Calculated density, transverse speed of sound and elastic constant C13 of crystals of three elements

The table lists density, transverse speed of sound and elastic constant C13 for 9 crystals of three elements, all calculated with SevenNet-l3i5 in SevenNet 0.13.0.

| crystal | structure | density (g/cm³) | transverse speed of sound (km/s) | C13 (GPa) |
|---|---|---|---|---|
| GaBiO4 | P3_121 | 5.54 | 0.896 | 10.4 |
| InSbF6 | R-3 | 4.22 | 1.163 | 7.7 |
| SrLiAl | P6_3/mmc | 2.37 | 2.312 | 11.9 |
| CoPdSi | P6_3/mmc | 8.61 | 2.366 | 157.0 |
| YAlO3 | P3m1 | 4.32 | 3.064 | 49.6 |
| Ce3ZrO8 | P4/mmm | 6.80 | 3.339 | 103.7 |
| HfVO4 | I4_1md | 7.02 | 3.380 | 125.6 |
| MoSiC2 | P6_3mc | 5.33 | 3.467 | 196.2 |
| HfNbC2 | P-3m1 | 9.76 | 3.766 | 137.3 |

Of the crystals in the table, MoSiC2 has the highest elastic constant C13, 196.2 GPa, and InSbF6 the lowest elastic constant C13, 7.7 GPa. In most cases, the elastic constant C13 is higher where the transverse speed of sound is higher. Ce3ZrO8 runs against this: its transverse speed of sound is higher than that of CoPdSi (3.339 km/s against 2.366 km/s), yet its elastic constant C13, 103.7 GPa, is lower than the 157.0 GPa of CoPdSi.